## Ionisation energy, minimum direct gap and electron affinity across films with (100) faces

The table below lists the ionisation energy, minimum direct gap and electron affinity of 9 films with (100) faces, calculated with r2SCAN+D4 in VASP. The crystal structures were relaxed with r2SCAN before these calculations.

\begin{tabular}{lrrrrr}
\hline
crystal & crystal structure & film & ionisation energy (eV) & minimum direct gap (eV) & electron affinity (eV) \\
\hline
NaBF4(100) & Cmcm & 3.4 Å & 9.72 & 8.7 & 0.98 \\
LaCuSeO(100) & P4/nmm & 6.0 Å & 3.30 & 1.3 & 2.11 \\
NaMgSb(100) & P4/nmm & 11.5 Å & 4.35 & 1.3 & 3.02 \\
ZnCd2SeS2(100) & I-4m2 & 8.1 Å & 5.97 & 1.9 & 4.03 \\
AlGa2P3(100) & C2 & 17.3 Å & 5.67 & 1.4 & 4.22 \\
Ga3Sb2As(100) & I-4m2 & 6.3 Å & 4.82 & 0.5 & 4.61 \\
Al2InSb3(100) & I-4m2 & 6.7 Å & 4.98 & 0.8 & 4.70 \\
Al5As3P2(100) & I-4m2 & 5.9 Å & 5.66 & 0.8 & 5.02 \\
MgSb2O6(100) & P4\_2/mnm & 9.4 Å & 8.59 & 2.3 & 6.26 \\
\hline
\end{tabular}

NaBF4(100) has the largest minimum direct gap in the table, at 8.7 eV, and Ga3Sb2As(100) the smallest, at 0.5 eV. As a rule, the ionisation energy and the minimum direct gap go up together here, though not in every case. Ga3Sb2As(100) does not fit this tendency. Its ionisation energy is higher than that of LaCuSeO(100) (4.82 eV against 3.30 eV), yet its minimum direct gap is smaller (0.5 eV against 1.3 eV).